Density of states near the Fermi level and mean nearest-neighbour distance computed for crystals of space group Immm

The density of states near the Fermi level and mean nearest-neighbour distance given below for 11 crystals of space group Immm come from calculations with r2SCAN in the unnamed plane-wave code. The mean atomic mass is not a result of the calculations but follows directly from the formula.

```
crystal   mean atomic mass (u)  DOS within 0.2 eV of the Fermi level (states/eV per atom)  mean nearest-neighbour distance (Å)
Mg3RuC4                     28                                                      0.355                                 1.81
Ti3CN2                      31                                                      0.350                                 2.12
Ti2CrN3                     32                                                      0.345                                 2.08
Co2RuSi6                    43                                                      0.414                                 2.32
TiNbSi2                     49                                                      0.438                                 2.58
NbPS                        52                                                      0.472                                 2.47
Y2AlSi2                     52                                                      0.442                                 2.69
ZrNbSi2                     60                                                      0.420                                 2.65
HfNbSi2                     82                                                      0.378                                 2.64
TaNbSi2                     83                                                      0.437                                 2.59
Ba3LaBi2                   161                                                      0.835                                 3.58
```

At one end of the range sits Ba3LaBi2, whose mean nearest-neighbour distance is 3.58 Å, and at the other end sits Mg3RuC4, with 1.81 Å. The mean nearest-neighbour distance and the mean atomic mass broadly rise together: a larger mean nearest-neighbour distance usually comes with a higher mean atomic mass.

Y2AlSi2 and TaNbSi2 run against this tendency. Although the mean nearest-neighbour distance of Y2AlSi2 is larger, 2.69 Å as against 2.59 Å, its mean atomic mass (52 u) is lower than that of TaNbSi2 (83 u). Along TiNbSi2 2.58 Å, ZrNbSi2 2.65 Å, HfNbSi2 2.64 Å, with only one element changing down its group, the mean nearest-neighbour distance shows no monotonic trend.